In this exercise we look at 7 films that contain sulfur. Their electron affinity, band gap and ionisation energy were calculated with r2SCAN+D4, using VASP, and are listed in the table. Before these calculations, the structures had been relaxed with another method, PBEsol.

| crystal | crystal structure | film | electron affinity (eV) | band gap (eV) | ionisation energy (eV) |
|---|---|---|---|---|---|
| MgHg2SeS2(11-20) | P3m1 | 8.4 Å | 4.40 | 1.579 | 5.975 |
| InS(001) | Pnnm | 3.9 Å | 3.94 | 1.795 | 5.737 |
| NaBiSeS(11-20) | R3m | 6.1 Å | 3.89 | 0.879 | 4.768 |
| Zn3Hg2SeS4(010) | Imm2 | 5.9 Å | 4.11 | 1.413 | 5.520 |
| BaAg2S2(11-20) | P-3m1 | 8.6 Å | 2.60 | 1.520 | 4.123 |
| MgZn2S3(100) | I-4m2 | 7.7 Å | 3.23 | 3.275 | 6.505 |
| Lu2S3(0001) | R-3c | 9.0 Å | 4.59 | 2.842 | 7.428 |

On the whole, the ionisation energy is higher where the band gap is larger. Compare InS(001) with MgHg2SeS2(11-20). The band gap of InS(001) is larger (1.795 eV against 1.579 eV), while its ionisation energy is lower (5.737 eV against 5.975 eV). Lu2S3(0001) has the highest ionisation energy in the table, 7.428 eV, and BaAg2S2(11-20) the lowest, 4.123 eV.